# Crystals of three elements: calculated volume per atom and maximum atomic spin moment

The following table summarises calculated volume per atom and maximum atomic spin moment for 14 crystals of three elements, obtained with PBE in VASP.

```
crystal    structure  volume per atom (Å³)  max. spin moment of an atom (μB)
Ba3MnP3         Cmce                 30.34                               3.4
Y3FeAs3         Cmce                 22.62                               2.0
Hf5NiSn3    P6_3/mcm                 20.54                               0.0
SrNi2P2         Immm                 16.48                               0.0
MgCoAu          Amm2                 15.76                               1.6
MnGaPd         P-62m                 15.16                               3.7
VPd4Si          Pmmn                 14.69                               1.3
Ta7Mn6Si8       P2/m                 14.21                               1.8
Mn2GaCu3    P6_3/mmc                 13.41                               3.7
Al2Ni3Pt3       Pmmm                 13.27                               0.4
ScNi2Cu4        Pnma                 13.24                               0.0
Fe2Mo4C        Fd-3m                 12.97                               1.7
MnCoAs         P-62m                 12.87                               3.1
Cr2NiO4       spinel                 10.36                               2.7
```

For the 5 crystals that contain manganese, the maximum atomic spin moment averages 3.1 μB. The remaining entries average 1.1 μB. Neither a rising nor a falling tendency of the volume per atom with the maximum atomic spin moment can be made out in these data.